# Results: density of states near the Fermi level, mean nearest-neighbour distance and formation energy for crystals that contain antimony

This table holds the density of states near the Fermi level, mean nearest-neighbour distance and formation energy of 13 crystals that contain antimony, calculated with r2SCAN+rVV10 in the unnamed code.

```json
[
  {"crystal": "Sb4TeSO4 (Cmmm)", "DOS within 0.2 eV of the Fermi level (states/eV per atom)": 0.07, "mean nearest-neighbour distance (Å)": 2.441, "formation energy (eV/atom)": -0.87},
  {"crystal": "NiCu2Sb (Heusler)", "DOS within 0.2 eV of the Fermi level (states/eV per atom)": 0.33, "mean nearest-neighbour distance (Å)": 2.610, "formation energy (eV/atom)": 0.18},
  {"crystal": "SiPbSb2 (R3m)", "DOS within 0.2 eV of the Fermi level (states/eV per atom)": 0.18, "mean nearest-neighbour distance (Å)": 2.664, "formation energy (eV/atom)": 0.23},
  {"crystal": "PtSnSb (Pmn2_1)", "DOS within 0.2 eV of the Fermi level (states/eV per atom)": 0.30, "mean nearest-neighbour distance (Å)": 2.661, "formation energy (eV/atom)": -0.49},
  {"crystal": "GaNi4Sn2Sb (I4/mmm)", "DOS within 0.2 eV of the Fermi level (states/eV per atom)": 0.63, "mean nearest-neighbour distance (Å)": 2.487, "formation energy (eV/atom)": 0.14},
  {"crystal": "InGe2SbTe5 (P3m1)", "DOS within 0.2 eV of the Fermi level (states/eV per atom)": 0.28, "mean nearest-neighbour distance (Å)": 2.900, "formation energy (eV/atom)": -0.15},
  {"crystal": "LaYCu2Sb4 (P4mm)", "DOS within 0.2 eV of the Fermi level (states/eV per atom)": 0.28, "mean nearest-neighbour distance (Å)": 2.883, "formation energy (eV/atom)": -0.78},
  {"crystal": "Cu3SbTe4 (I-42m)", "DOS within 0.2 eV of the Fermi level (states/eV per atom)": 0.29, "mean nearest-neighbour distance (Å)": 2.582, "formation energy (eV/atom)": -0.06},
  {"crystal": "ThSb (rock salt)", "DOS within 0.2 eV of the Fermi level (states/eV per atom)": 0.69, "mean nearest-neighbour distance (Å)": 3.175, "formation energy (eV/atom)": -1.09},
  {"crystal": "Sr2Ti2Sb2OF2 (I4/mmm)", "DOS within 0.2 eV of the Fermi level (states/eV per atom)": 0.39, "mean nearest-neighbour distance (Å)": 2.416, "formation energy (eV/atom)": -2.50},
  {"crystal": "ZnNiSb (half-Heusler)", "DOS within 0.2 eV of the Fermi level (states/eV per atom)": 0.35, "mean nearest-neighbour distance (Å)": 2.536, "formation energy (eV/atom)": -0.24},
  {"crystal": "SnSbBr (P3m1)", "DOS within 0.2 eV of the Fermi level (states/eV per atom)": 0.18, "mean nearest-neighbour distance (Å)": 2.940, "formation energy (eV/atom)": -0.22},
  {"crystal": "AuSnSb (Pmn2_1)", "DOS within 0.2 eV of the Fermi level (states/eV per atom)": 0.36, "mean nearest-neighbour distance (Å)": 2.722, "formation energy (eV/atom)": -0.10}
]
```

The density of states near the Fermi level ranges from 0.07 states/eV per atom for Sb4TeSO4 to 0.69 states/eV per atom for ThSb. The density of states near the Fermi level and the formation energy do not appear to be related in any clear way here. The 3 crystals that contain tellurium have a mean density of states near the Fermi level of 0.21 states/eV per atom, the others one of 0.37 states/eV per atom.